Results for crystals that contain strontium: formation energy and volume per atom

For 16 crystals that contain strontium, the formation energy and volume per atom were computed with SIESTA 5.4.2 using PBE. The values are collected in the table below. As for the mean atomic mass, it follows from the formula alone and is not a product of the calculations.

| crystal | structure | formation energy (eV/atom) | volume per atom (Å³) | mean atomic mass (u) |
|---|---|---|---|---|
| Sr3Ca4La | Im-3m | 0.025 | 43.52 | 70.3 |
| Sr2InCdBi4 | I-4m2 | -0.497 | 31.75 | 154.8 |
| Sr5Si3 | I4/mcm | -0.504 | 32.39 | 65.3 |
| BaSrBi2Sb2 | Cm | -0.616 | 37.49 | 147.7 |
| SrBi | Cmcm | -0.802 | 37.89 | 148.3 |
| SrPt2 | cubic Laves | -0.883 | 20.40 | 159.3 |
| Sr3CrN3 | P6_3/m | -1.085 | 19.83 | 51.0 |
| Sr6BiSbN2 | Fm-3m | -1.104 | 28.61 | 88.4 |
| Sr2GeTe3 | P-3m1 | -1.227 | 34.41 | 105.1 |
| SrPbBi4O8 | Amm2 | -1.381 | 17.33 | 89.9 |
| SrSn2PbO6 | P4mm | -1.725 | 14.48 | 62.8 |
| SrMgS2 | R-3m | -1.859 | 22.76 | 44.0 |
| SrSnO3 | Pnma | -2.304 | 14.03 | 50.9 |
| SrLa2Cu2O6 | I4/mmm | -2.339 | 13.75 | 53.5 |
| Sr2ScVO6 | P4/mmm | -3.028 | 12.71 | 36.7 |
| Sr2ZrTiO6 | P4/mmm | -3.324 | 13.38 | 41.0 |

Of the crystals listed, Sr3Ca4La has the largest volume per atom, at 43.52 Å³, and Sr2ScVO6 the smallest, at 12.71 Å³. The table shows a general tendency for the formation energy to rise with the volume per atom, even if individual crystals depart from it.

The tendency is not without exceptions. Thus SrBi has a larger volume per atom than Sr2InCdBi4 (37.89 Å³ against 31.75 Å³), yet its formation energy is lower: -0.802 eV/atom compared with -0.497 eV/atom. Splitting the table, one finds a mean volume per atom of 14.28 Å³ among the 6 crystals that contain oxygen and of 30.91 Å³ among the others. As a rule, PBE overestimates volumes slightly, so the calculated densities are slightly lower than measured.